## Band gaps, computed for crystals that contain oxygen

We calculated band gaps for 19 crystals that contain oxygen with WC, using FLEUR MaX-R8.1, and put the results in the table below. The structures themselves were relaxed beforehand with PBEsol. The mean atomic mass is fixed by the formula alone and isn't an output of the calculations.

| crystal | structure | mean atomic mass (u) | band gap (eV) |
|---|---|---|---|
| LaCuSO | P4/nmm | 63 | 1.5 |
| ZnCdO2 | P-4m2 | 52 | 0.0 |
| LaYAl2O6 | P4/mmm | 38 | 3.1 |
| La2O3 | P6/mmm | 65 | 1.4 |
| ZrHfCO | P3m1 | 74 | 0.0 |
| Ca4Sb2O | I4/mmm | 60 | 0.8 |
| LiNbO2 | P6_3/mmc | 33 | 1.7 |
| ZrTiPb2O6 | Fm-3m | 65 | 2.3 |
| KAgO2 | P2_1/c | 45 | 0.6 |
| HfO2 | Pbca | 70 | 4.0 |
| ScGaO3 | R32 | 33 | 3.8 |
| LuAlO3 | P3m1 | 50 | 2.7 |
| Ba2SnO4 | I4/mmm | 65 | 2.8 |
| RuSbO3 | R3c | 54 | 0.0 |
| ZrHfGeSnO8 | Pm | 49 | 2.0 |
| HfTiPb2O6 | P4/mmm | 74 | 1.6 |
| NbWO4 | Cmmm | 57 | 0.0 |
| Mg2ZnO3 | I4/mmm | 27 | 2.4 |
| SiGeSn2O8 | Cmm2 | 39 | 1.4 |

If you try to line up mean atomic mass against band gap here, no pattern really shows up.